The mean nearest-neighbour distance, formation energy and density of crystals of three elements

None of the numbers in this table were measured. They are the mean nearest-neighbour distance, formation energy and density of 14 crystals of three elements, computed with SOGGA in VASP. Unlike the other columns, the mean atomic mass requires no calculation of the crystal. The formula alone fixes it.

| crystal | structure | mean nearest-neighbour distance (Å) | mean atomic mass (u) | formation energy (eV/atom) | density (g/cm³) |
|---|---|---|---|---|---|
| YAlO3 | R-3c | 1.953 | 32.78 | −3.37 | 5.45 |
| BaW2O6 | P-31m | 2.047 | 66.78 | −2.24 | 7.30 |
| Lu4SeS3 | Pm-3m | 2.680 | 109.38 | −1.84 | 9.44 |
| MgBi2O6 | P-42_1m | 2.067 | 59.81 | −1.22 | 7.58 |
| Hf3Ti3Si4 | Amm2 | 2.545 | 79.14 | −0.88 | 8.17 |
| Nb2CN | Imm2 | 2.210 | 52.96 | −0.83 | 8.10 |
| Ni2Pd4Ge3 | Amm2 | 2.464 | 84.55 | −0.47 | 10.34 |
| Al3InSe4 | Pm-3m | 2.748 | 63.96 | −0.37 | 5.12 |
| Ga3AsN2 | Cmc2_1 | 2.041 | 52.02 | −0.36 | 6.09 |
| W2S5O | I4/mmm | 2.164 | 68.00 | −0.30 | 5.02 |
| Ga2AsN | Cm | 2.077 | 57.09 | −0.28 | 5.93 |
| NiCu2Sn | Amm2 | 2.558 | 76.12 | −0.13 | 9.62 |
| Nb2VNi | Ama2 | 2.499 | 73.86 | −0.07 | 8.39 |
| TaMoC2 | P-6 | 2.102 | 75.23 | 0.00 | 11.12 |

- Crystals with a higher mean atomic mass tend to have a higher density as well.
- Compare W2S5O and Nb2CN: the mean atomic mass is higher for W2S5O (68.00 u, against 52.96 u), while the density is lower (5.02 g/cm³, against 8.10 g/cm³).
- The atoms of W2S5O are heavier than those of Nb2CN, yet W2S5O is still the less dense crystal. This is because its atoms are more spread out, with a volume per atom of 22.499 Å³ against 10.858 Å³.